The table lists the substitution energy and change in volume per atom of 10 selenium-doped crystals, calculated with SevenNet-l3i5 in SevenNet 0.13.0.

\begin{tabular}{lrrrr}
\hline
crystal & crystal structure & defect & substitution energy (eV) & change in volume (\%) \\
\hline
Zn3CdTeS3 & P3m1 & Se-doped, cell of 32 atoms & -0.72 & -1.655 \\
Ga2TeS2 & I4\_1md & Se-doped, cell of 30 atoms & -0.34 & -0.938 \\
MgTi2O5 & Cmcm & Se-doped, cell of 48 atoms & 5.65 & 2.751 \\
La6In2CO & P4/mmm & Se-doped, cell of 40 atoms & 2.95 & 3.645 \\
ScAl2P3 & P-6m2 & Se-doped, cell of 24 atoms & -0.89 & 0.905 \\
Ti2AlN & P6\_3/mmc & Se-doped, cell of 32 atoms & 3.50 & 4.824 \\
InAlN2 & R3m & Se-doped, cell of 28 atoms & 1.87 & 4.759 \\
CsCl & CsCl type & Se-doped, cell of 32 atoms & 2.87 & 1.085 \\
BaSrCa2N2Cl2 & R3m & Se-doped, cell of 32 atoms & 1.11 & 1.269 \\
AlN & rock salt & Se-doped, cell of 32 atoms & 7.42 & 8.930 \\
\hline
\end{tabular}

A larger change in volume per atom mostly goes with a higher substitution energy in these crystals. The trend does not hold for Se-doped InAlN2 relative to Se-doped MgTi2O5: change in volume per atom 4.759 % against 2.751 %, substitution energy 1.87 eV against 5.65 eV. The crystal with the larger change in volume per atom thus has the lower substitution energy. All defects are taken as neutral, and their energies are for atoms exchanged with the pure elements.